For 8 crystals of space group P4/mmm, the density, formation energy and mean nearest-neighbour distance were calculated with LAK in VASP, and the results are collected below. The mean atomic mass in the table is not a result of the calculations but follows directly from the formula.

```
crystal    density (g/cm³)  formation energy (eV/atom)  mean atomic mass (u)  mean nearest-neighbour distance (Å)
Ca2Ti2O5             3.799                     -3.1723                  28.4                                 2.11
Al3Cu                4.057                     -0.0771                  36.1                                 2.66
CaZr2PbO6            6.039                     -3.1311                  52.6                                 2.24
CdPbS2               6.377                     -0.7041                  95.9                                 2.92
YInN2                6.800                     -0.8972                  57.9                                 2.42
Al2NiRu              6.854                     -0.7349                  53.4                                 2.56
ZrHfC2               9.373                     -1.0192                  73.4                                 2.35
TaNbRu2             11.877                     -0.3866                 119.0                                 2.75
```

On the whole, the formation energy is higher where the mean nearest-neighbour distance is larger, although the rule is not strict. CdPbS2 and Al3Cu provide a counterexample. The mean nearest-neighbour distance of CdPbS2 is larger (2.92 Å against 2.66 Å), but the formation energy of CdPbS2 is lower (-0.7041 eV/atom against -0.0771 eV/atom). Among these crystals, Ca2Ti2O5 has the lowest formation energy, -3.1723 eV/atom, and Al3Cu the highest, -0.0771 eV/atom.